## Calculated Debye temperature and elastic constant C12, crystals that contain aluminium

The table covers 19 crystals that contain aluminium. Their Debye temperature and elastic constant C12 were not measured but calculated, using LDA as implemented in CP2K.

| crystal | structure | elastic Debye temperature (K) | C12 (GPa) |
|---|---|---|---|
| Al3BiO6 | R3 | 610.02 | 146.2 |
| YAlN2 | R-3m | 652.10 | 140.6 |
| Sc3AlN4 | Pm-3m | 958.92 | 122.4 |
| AlNiCu | P3m1 | 439.94 | 120.7 |
| AlCuAg | P3m1 | 317.36 | 108.2 |
| AlBAsN | P3m1 | 716.01 | 74.9 |
| Al4SbAsP2 | P-42m | 415.08 | 55.6 |
| AlInAsP | P3m1 | 332.18 | 49.9 |
| Al3As2P | P3m1 | 434.38 | 49.2 |
| AlGa2As2P | P3m1 | 387.55 | 48.0 |
| Al3SbAsP | P3m1 | 383.27 | 42.7 |
| LaAlGa | P-6m2 | 362.30 | 41.6 |
| YAl3 | Cu3Au type | 527.41 | 38.5 |
| Al3Bi2As | P3m1 | 248.13 | 35.2 |
| Al2GaSb3 | P3m1 | 284.92 | 34.8 |
| AlInAs2 | P-4m2 | 302.03 | 29.7 |
| AlIn2Sb2P | I-4m2 | 257.66 | 25.0 |
| InAlSb2 | P-4m2 | 241.21 | 23.1 |
| Al2GaInSb4 | P-4m2 | 258.92 | 22.6 |

The elastic constant C12 ranged from 22.6 GPa for Al2GaInSb4 to 146.2 GPa for Al3BiO6. Where the Debye temperature was higher, the elastic constant C12 was mostly higher too.

YAl3 and AlCuAg did not fit this. The Debye temperature of YAl3 was higher (527.41 K against 317.36 K), but its elastic constant C12, 38.5 GPa, was lower than the 108.2 GPa of AlCuAg. The mean elastic constant C12 was 112.6 GPa for the 3 crystals that contain nitrogen and 54.4 GPa for the rest. A close match in Debye temperature (439.94 K for AlNiCu, 434.38 K for Al3As2P) did not carry over to the elastic constant C12, which was 120.7 GPa and 49.2 GPa respectively. Calculations of this kind do not show whether a crystal can be made, and some of the crystals here exist only on paper.